For this part of the report we calculated the product of resistivity and mean free path and Drude plasma energy of 9 elemental crystals using WC in FLEUR, and the results are collected in the table. We did not relax the structures in this step. They had already been relaxed with PBE.

```
crystal  structure  resistivity × mean free path (×10⁻¹⁶ Ω m²)  Drude plasma energy (eV)
Li             fcc                                        9.38                     6.659
Cu             fcc                                        6.76                     8.865
In             bcc                                        7.57                     9.841
Ta             bcc                                        4.25                     8.778
Pd             fcc                                        4.31                     7.026
W              bcc                                        8.31                     7.517
Ag             fcc                                        8.70                     8.945
Tc             fcc                                        3.52                    10.344
Ni             fcc                                        4.08                     7.004
```

The Drude plasma energy ranges from 6.659 eV for Li up to 10.344 eV for Tc. Knowing the Drude plasma energy of a crystal in this table does not tell us much about its product of resistivity and mean free path. Cu and Ta have nearly the same Drude plasma energy (8.865 eV and 8.778 eV), but their products of resistivity and mean free path are clearly different (6.76 ×10⁻¹⁶ Ω m² and 4.25 ×10⁻¹⁶ Ω m²).